Calculations with PET-OMat-S+D3(BJ) in UPET 0.3.1 give the volume per atom and density of the 16 crystals of space group Pc shown in the table. Note on the columns: the mean atomic mass is obtained from the formula, not from the calculations.

```
crystal,mean atomic mass (u),volume per atom (Å³),density (g/cm³)
YInTe2Cl2,88.30,33.2,4.42
NaIn2AgSe4,84.55,28.9,4.86
NaLiNb2Br12,73.41,28.9,4.22
Sn2Se3S,84.40,25.0,5.60
GeSeS,61.22,24.6,4.14
Ga3AlAs4,66.98,22.9,4.86
TaNbSb2,129.34,20.8,10.34
Zn2SiGeP4,44.42,19.2,3.84
Ga2Cu2SeS3,55.21,19.2,4.79
Nb2AsP,72.93,16.4,7.37
TaNbP2,83.95,15.5,8.97
AlGaIn2N4,47.80,13.1,6.05
Mg2GeSnN4,37.00,12.9,4.76
Zn2GeSnN4,47.27,12.5,6.27
Mg2SiSnN4,31.43,12.2,4.28
MgZn3O4,35.56,12.1,4.89
```

A higher mean atomic mass mostly goes with a larger volume per atom in this table. An exception: TaNbSb2 has a higher mean atomic mass than NaLiNb2Br12 (129.34 u and 73.41 u), but the volume per atom of TaNbSb2, 20.8 Å³, is smaller than that of NaLiNb2Br12, 28.9 Å³.

The tendency fails for TaNbP2 and GeSeS too. Although the mean atomic mass of TaNbP2, 83.95 u, is higher than that of GeSeS, 61.22 u, the volume per atom of TaNbP2, 15.5 Å³, is smaller than that of GeSeS, 24.6 Å³. The mean volume per atom is 12.7 Å³ over the 4 crystals that contain nitrogen and 22.2 Å³ over the rest.